Each row of the table below is one of 9 crystals that contain oxygen. The columns give the band gap, density and volume per atom, which we calculated with r2SCAN+SOC in the unnamed code.

| crystal | structure | band gap (eV) | density (g/cm³) | volume per atom (Å³) |
|---|---|---|---|---|
| HfSiO4 | F-43m | 5.35 | 3.266 | 22.93 |
| Li7TaO6 | R3 | 4.97 | 4.224 | 9.14 |
| WSnO5 | Pmc2_1 | 1.65 | 5.757 | 15.76 |
| CaTi2PbO6 | P4mm | 2.32 | 5.896 | 12.36 |
| Sr2LiReO6 | Fm-3m | 2.11 | 6.384 | 12.08 |
| W18O49 | P2/m | 0.00 | 7.712 | 13.15 |
| Ba2IrO4 | I4/mmm | 0.00 | 8.169 | 15.42 |
| HfO2 | I4/m | 4.37 | 8.214 | 14.18 |
| IrO2 | rutile | 0.00 | 11.642 | 10.66 |

Next we compared the band gap with the density. Crystals with a larger band gap mostly had a lower density, though not in every case. The trend did not hold for every pair. HfO2 had the larger band gap (4.37 eV against 1.65 eV), yet its density (8.214 g/cm³) was higher than that of WSnO5 (5.757 g/cm³).